This table gives calculated values of c-axis product of resistivity and mean free path and Drude plasma energy for 11 crystals that contain germanium. The calculations were done with PBEsol in the unnamed plane-wave code. The mean atomic mass is included for comparison. It follows from the formula rather than from the calculations.

| crystal | c-axis product of resistivity and mean free path (×10⁻¹⁶ Ω m²) | Drude plasma energy (eV) | mean atomic mass (u) |
|---|---|---|---|
| Ge2O (CdI2 type) | 9.31 | 8.556 | 53.8 |
| Pt2SiGe (P4/mmm) | 7.96 | 6.748 | 122.7 |
| TaGe3 (I4/mmm) | 5.83 | 6.675 | 99.7 |
| NiGe (P6/mmm) | 6.75 | 4.972 | 65.7 |
| W2Ge3 (I4/mmm) | 17.35 | 4.773 | 117.1 |
| LaCd2Ge2 (P-3m1) | 14.44 | 4.669 | 101.8 |
| LuCdGe (P6_3mc) | 16.12 | 4.337 | 120.0 |
| TaWGe4 (P4/mmm) | 39.67 | 4.062 | 109.2 |
| Ru2SiGe3 (P3m1) | 22.72 | 3.886 | 74.7 |
| WMoGe4 (P4/mmm) | 21.18 | 2.888 | 95.1 |
| CaGe2 (R-3m) | 40.53 | 2.247 | 61.8 |

- Of the crystals in the table, CaGe2 has the largest c-axis product of resistivity and mean free path, at 40.53 ×10⁻¹⁶ Ω m², and TaGe3 has the smallest, at 5.83 ×10⁻¹⁶ Ω m².
- As a rule, crystals with a higher Drude plasma energy have a smaller c-axis product of resistivity and mean free path, though there are exceptions.
- Compared with TaGe3, Ge2O has the higher Drude plasma energy (8.556 eV against 6.675 eV), yet its c-axis product of resistivity and mean free path of 9.31 ×10⁻¹⁶ Ω m² is larger than the 5.83 ×10⁻¹⁶ Ω m² of TaGe3.
- TaWGe4 and WMoGe4 form another exception: TaWGe4 has the higher Drude plasma energy (4.062 eV against 2.888 eV), yet its c-axis product of resistivity and mean free path of 39.67 ×10⁻¹⁶ Ω m² is larger than that of WMoGe4, which is 21.18 ×10⁻¹⁶ Ω m².
- Splitting the table in two is useful here: the 3 crystals that contain tungsten average 26.07 ×10⁻¹⁶ Ω m² in c-axis product of resistivity and mean free path, and the others average 15.46 ×10⁻¹⁶ Ω m².